### Effective electron mass, maximum zone-centre phonon frequency without LO shift and effective hole mass of crystals of two elements, calculated values

Calculations with LDA in CP2K 2026.2 supply the effective electron mass, maximum zone-centre phonon frequency without LO shift and effective hole mass of the 10 crystals of two elements shown below. The mean atomic mass given in the table is determined by the composition alone and does not derive from the calculations.

| crystal | electron mass (mₑ) | max. phonon at Γ, no LO shift (cm⁻¹) | mean atomic mass (u) | hole mass (mₑ) |
|---|---|---|---|---|
| Sb2Te3 (Pnma) | 0.173 | 166.4 | 125.3 | 2.23 |
| In2Te5 (I4/m) | 0.310 | 192.2 | 123.9 | 0.28 |
| MoTe2 (P6_3/mmc) | 0.478 | 292.4 | 117.0 | 1.20 |
| AlSe (P-6m2) | 0.717 | 462.6 | 53.0 | 0.38 |
| Si2Ge (P3m1) | 0.262 | 496.2 | 42.9 | 0.18 |
| Si2Ge (P-3m1) | 0.263 | 500.9 | 42.9 | 0.19 |
| ZnO (wurtzite) | 0.139 | 549.8 | 40.7 | 0.41 |
| TiO2 (I4_1/amd) | 0.516 | 650.0 | 26.6 | 1.34 |
| AlN (P6_3/mmc) | 0.301 | 879.0 | 20.5 | 1.79 |
| BN (R3m) | 0.496 | 1394.5 | 12.4 | 0.88 |

The maximum zone-centre phonon frequency without LO shift ranges from 166.4 cm⁻¹ for Sb2Te3 to 1394.5 cm⁻¹ for BN. A tendency is apparent: the mean atomic mass is mostly lower in those crystals where the maximum zone-centre phonon frequency without LO shift is higher. Taking separately the 3 crystals that contain tellurium, one obtains a mean maximum zone-centre phonon frequency without LO shift of 217.0 cm⁻¹. The remaining crystals give 704.7 cm⁻¹.